### Point defects in crystals that contain sulfur: calculated outward shift of the neighbours and maximum shift of a host atom

The following table summarises the outward shift of the neighbours and maximum shift of a host atom of 12 point defects in crystals that contain sulfur, each calculated with Stillinger-Weber as implemented in LAMMPS.

| crystal | crystal structure | defect | mean outward shift of neighbours (Å) | max. shift of a host atom (Å) |
|---|---|---|---|---|
| Zn3Hg2Te3S2 | R3m | S vacancy (next to 4 Hg), cell of 29 atoms | -0.304 | 1.27 |
| Zn6SeS5 | P3m1 | Zn vacancy (site 6 of 6), cell of 35 atoms | -0.326 | 0.33 |
| ZnS | P6_3mc | Zn vacancy (site 1 of 2), cell of 31 atoms | -0.317 | 0.34 |
| Zn4CdS5 | R3m | Zn vacancy (site 1 of 4), cell of 29 atoms | -0.326 | 0.34 |
| Cd6SeS5 | P3m1 | Cd vacancy (site 4 of 6), cell of 35 atoms | 0.014 | 0.02 |
| ZnHgS2 | R3m | Hg-on-Zn antisite, cell of 28 atoms | 0.143 | 0.17 |
| Zn2Cd3Te3S2 | R3m | S-on-Te antisite (next to 4 Cd), cell of 30 atoms | -0.186 | 0.26 |
| Zn7HgTe2S6 | P3m1 | Te-on-S antisite (site 2 of 6), cell of 48 atoms | 0.198 | 0.20 |
| Zn4TeSe2S | P3m1 | Te vacancy, cell of 31 atoms | -0.111 | 0.16 |
| ZnHgSeS | R3m | Zn vacancy (next to 4 S), cell of 47 atoms | -0.219 | 0.94 |
| ZnHg2Te2S | Imm2 | Te-on-S antisite, cell of 30 atoms | 0.215 | 0.22 |
| Zn7Te3Se2S2 | Cm | Zn vacancy (site 7 of 7), cell of 27 atoms | -0.231 | 0.37 |

In most cases, a larger maximum shift of a host atom goes together with a smaller outward shift of the neighbours. The trend does not hold for the Zn vacancy in ZnHgSeS and the Zn vacancy in Zn6SeS5. Although the Zn vacancy in ZnHgSeS has the larger maximum shift of a host atom of the two (0.94 Å against 0.33 Å), its outward shift of the neighbours is larger than that of the Zn vacancy in Zn6SeS5 (-0.219 Å against -0.326 Å).